**Selected point defects in crystals that contain tungsten: calculated change in volume per atom, distance to the site's neighbours and substitution energy**

The table lists the change in volume per atom, distance to the site's neighbours and substitution energy of 9 point defects in crystals that contain tungsten, calculated with PBEsol in the unnamed plane-wave code.

```
crystal     crystal structure                                                               defect  change in volume (%)  mean distance to neighbours (Å)  substitution energy (eV)
VW3Si6Ge2                C2/m                                           As-doped, cell of 36 atoms                   0.5                             2.65                      0.55
W4Mo                     R-3m                                           Ti-doped, cell of 35 atoms                  −0.1                             2.73                     −0.80
Ta4Ru3W                I4/mmm                                           Zr-doped, cell of 32 atoms                   0.5                             2.77                     −0.46
Ta2WMoC4                 Amm2                                            S-doped, cell of 24 atoms                   2.8                             2.34                     −1.22
Ta15W                   Pm-3m                                           Nb-doped, cell of 32 atoms                   0.0                             2.85                      0.00
WO3                    P4/ncc                                           In-doped, cell of 32 atoms                   5.8                             2.06                      9.06
Ta2W2Si7Ge                 Cm                                           Al-doped, cell of 48 atoms                   0.1                             2.67                      0.12
WB4                      Immm  Si-doped, +1.5% biaxial strain in the (001) plane, cell of 40 atoms                   0.7                             2.07                      0.98
HfTi2WO8                 Pmm2                                            V-doped, cell of 24 atoms                   4.4                             1.93                      2.78
```

The substitution energy ranges from −1.22 eV for S-doped Ta2WMoC4 to 9.06 eV for In-doped WO3. A larger distance to the site's neighbours mostly goes with a lower substitution energy in these crystals. An exception is Nb-doped Ta15W: its distance to the site's neighbours is larger than that of S-doped Ta2WMoC4 (2.85 Å against 2.34 Å), yet its substitution energy is higher (0.00 eV against −1.22 eV). Crystals that contain tantalum (4 in the table) average −0.39 eV in substitution energy, against 2.51 eV for the others. Each defect is neutral, and its energy counts the exchanged atoms against the pure elements.